### Crystals of space group Amm2: lattice parameter b and isotopically pure lattice thermal conductivity at 300 K

The table lists the lattice parameter b and isotopically pure lattice thermal conductivity at 300 K of 10 crystals of space group Amm2, calculated with PBEsol in VASP 6.6.1.

| crystal | b (Å) | lattice thermal conductivity at 300 K, single isotopes (W/(m K)) |
|---|---|---|
| Al2In2BiAs3 | 8.59 | 6.9 |
| In4Sb3As | 9.08 | 9.1 |
| In4SbAs3 | 8.78 | 10.2 |
| Al2In2SbAs3 | 8.46 | 12.9 |
| Al3InSb4 | 8.85 | 15.7 |
| Al3InAs4 | 8.18 | 22.5 |
| Al4Sb3As | 8.56 | 27.9 |
| AlGa3Sb4 | 8.68 | 28.5 |
| Ga3AlAs4 | 8.02 | 30.4 |
| AlGa3P4 | 7.70 | 51.9 |

Of all entries, AlGa3P4 has the highest isotopically pure lattice thermal conductivity at 300 K, at 51.9 W/(m K), and Al2In2BiAs3 the lowest isotopically pure lattice thermal conductivity at 300 K, at 6.9 W/(m K). When we move to crystals whose lattice parameter b is larger, the isotopically pure lattice thermal conductivity at 300 K mostly becomes lower. Al3InSb4 runs against this tendency: its lattice parameter b is larger than that of Al2In2BiAs3 (8.85 Å against 8.59 Å), yet its isotopically pure lattice thermal conductivity at 300 K is higher (15.7 W/(m K) against 6.9 W/(m K)). The mean isotopically pure lattice thermal conductivity at 300 K is 36.9 W/(m K) among the 3 crystals that contain gallium, compared with 15.0 W/(m K) among the others. A similar lattice parameter b, 8.59 Å for Al2In2BiAs3 and 8.56 Å for Al4Sb3As, does not bring a similar isotopically pure lattice thermal conductivity at 300 K. The values are 6.9 W/(m K) and 27.9 W/(m K).